The formation energy, mean nearest-neighbour distance and density of 8 crystals of space group Cm were calculated with PBEsol in the unnamed plane-wave code, and the results are collected in the following table. Note that the column for the mean atomic mass comes from the formula alone and not from the calculations.

```json
[
  {"crystal": "Ni2Pt3Ir5", "formation energy (eV/atom)": 0.056, "mean nearest-neighbour distance (Å)": 2.61, "mean atomic mass (u)": 166, "density (g/cm³)": 20.14},
  {"crystal": "Co3NiRuSi10", "formation energy (eV/atom)": -0.520, "mean nearest-neighbour distance (Å)": 2.30, "mean atomic mass (u)": 41, "density (g/cm³)": 5.25},
  {"crystal": "Y3Ga2InN6", "formation energy (eV/atom)": -0.862, "mean nearest-neighbour distance (Å)": 2.20, "mean atomic mass (u)": 50, "density (g/cm³)": 6.68},
  {"crystal": "Zn3CdHg2O6", "formation energy (eV/atom)": -0.958, "mean nearest-neighbour distance (Å)": 2.05, "mean atomic mass (u)": 67, "density (g/cm³)": 8.73},
  {"crystal": "NbIn2SbO8", "formation energy (eV/atom)": -1.843, "mean nearest-neighbour distance (Å)": 1.96, "mean atomic mass (u)": 48, "density (g/cm³)": 5.57},
  {"crystal": "SiSnC2", "formation energy (eV/atom)": 0.275, "mean nearest-neighbour distance (Å)": 1.95, "mean atomic mass (u)": 43, "density (g/cm³)": 5.53},
  {"crystal": "ScGa2BN4", "formation energy (eV/atom)": -0.702, "mean nearest-neighbour distance (Å)": 1.77, "mean atomic mass (u)": 31, "density (g/cm³)": 4.95},
  {"crystal": "InBN2", "formation energy (eV/atom)": -0.033, "mean nearest-neighbour distance (Å)": 1.73, "mean atomic mass (u)": 38, "density (g/cm³)": 6.33}
]
```

As a rule, though not without exceptions, a higher mean atomic mass goes together with a larger mean nearest-neighbour distance in this table. One exception is Zn3CdHg2O6 compared with Co3NiRuSi10. Its mean atomic mass of 67 u exceeds the 41 u of Co3NiRuSi10, while its mean nearest-neighbour distance of 2.05 Å is smaller than the 2.30 Å of Co3NiRuSi10. Of all the crystals in the table, Ni2Pt3Ir5 has the largest mean nearest-neighbour distance, 2.61 Å, and InBN2 the smallest, 1.73 Å.